**Crystals that contain niobium and their Debye temperature, Poisson's ratio, volume per atom and Young's modulus**

For 11 crystals that contain niobium we ran PET-OMat-S calculations in UPET. The table shows the resulting Debye temperature, Poisson's ratio, volume per atom and Young's modulus.

| crystal | elastic Debye temperature (K) | Poisson's ratio | volume per atom (Å³) | Young's modulus (GPa) |
|---|---|---|---|---|
| NbCrN2 (P3m1) | 374 | 0.41 | 12.0 | 108 |
| Nb3Ir3Si2GeSn (Pm) | 234 | 0.41 | 17.6 | 96 |
| NbCrMo (Imma) | 322 | 0.39 | 15.7 | 135 |
| TaNbBi2 (Imm2) | 202 | 0.35 | 23.4 | 99 |
| HfTa6NbSi8 (Amm2) | 319 | 0.34 | 16.3 | 159 |
| Nb3AlNiMo3 (Pmm2) | 397 | 0.32 | 16.0 | 201 |
| Nb8AlNi2Si (P422) | 415 | 0.31 | 16.5 | 203 |
| NbV3O8 (Cmmm) | 679 | 0.30 | 10.9 | 253 |
| TiNb4CN4 (C2/m) | 624 | 0.29 | 10.9 | 333 |
| LiNbO3 (R3c) | 524 | 0.28 | 11.1 | 140 |
| NbVN2 (P6_3/mmc) | 860 | 0.21 | 9.9 | 551 |

If you compare pairs of crystals, the one with the higher Poisson's ratio mostly has the lower Debye temperature. The tendency does not hold for NbCrN2 and TaNbBi2. The Poisson's ratio of NbCrN2 is 0.41 and that of TaNbBi2 is 0.35, but the Debye temperature of NbCrN2 (374 K) is higher than that of TaNbBi2 (202 K). Whether all of these crystals can be made is not something these calculations answer. Some of them exist only on paper so far.